# Calculated maximum atomic spin moment and mean nearest-neighbour distance of sheets that contain tellurium

Below are the maximum atomic spin moment and mean nearest-neighbour distance of 10 sheets that contain tellurium. All values come from PBEsol calculations run in the unnamed plane-wave code.

\begin{tabular}{lrr}
\hline
crystal & max. spin moment of an atom (μB) & mean nearest-neighbour distance (Å) \\
\hline
Mn2TeSe & 1.478 & 2.3991 \\
Fe2TeSe & 1.727 & 2.4054 \\
VCr2Te4S2 & 1.068 & 2.4079 \\
VCr2Te4SeS & 2.239 & 2.4719 \\
VCr2Te4Se2 & 2.240 & 2.5221 \\
ZrVTeSe3 & 1.125 & 2.5675 \\
VWTe4 & 0.376 & 2.6699 \\
LaTbTe6 & 5.874 & 3.1216 \\
LaNdTe6 & 3.163 & 3.1372 \\
LaCeTe6 & 0.618 & 3.1497 \\
\hline
\end{tabular}

No clear connection between maximum atomic spin moment and mean nearest-neighbour distance appears in these results. Ranked by maximum atomic spin moment, LaTbTe6 stands at the top with 5.874 μB and VWTe4 at the bottom with 0.376 μB. Taking the 3 crystals that contain lanthanum separately, their mean maximum atomic spin moment is 3.218 μB, and that of the others 1.465 μB.